# Calculated Debye temperature, lattice parameter c and bulk modulus of crystals of space group Pmm2 that contain molybdenum

For 6 crystals of space group Pmm2 that contain molybdenum we compute the Debye temperature, lattice parameter c and bulk modulus with r2SCAN in the unnamed code. The table gives the values.

```
crystal   elastic Debye temperature (K)  c (Å)  bulk modulus (GPa)
TaW2MoC4                          629.9   5.10              365.16
RuW2MoC4                          679.4   5.02              380.23
VW2MoC4                           678.6   5.01              359.85
AgIrWMo                           366.4   4.96              270.68
PtIrWMo                           425.2   4.89              328.36
CuIrWMo                           368.1   4.80              290.08
```

RuW2MoC4 has the highest Debye temperature in the table (679.4 K), and AgIrWMo has the lowest Debye temperature (366.4 K). The table shows a tendency for the bulk modulus to increase with the Debye temperature.

A comparison of VW2MoC4 and TaW2MoC4 runs against this tendency. VW2MoC4 has the higher Debye temperature of the two (678.6 K against 629.9 K), while its bulk modulus (359.85 GPa) is lower than that of TaW2MoC4 (365.16 GPa). The 3 crystals that contain carbon have a mean Debye temperature of 662.6 K, and the others have one of 386.6 K.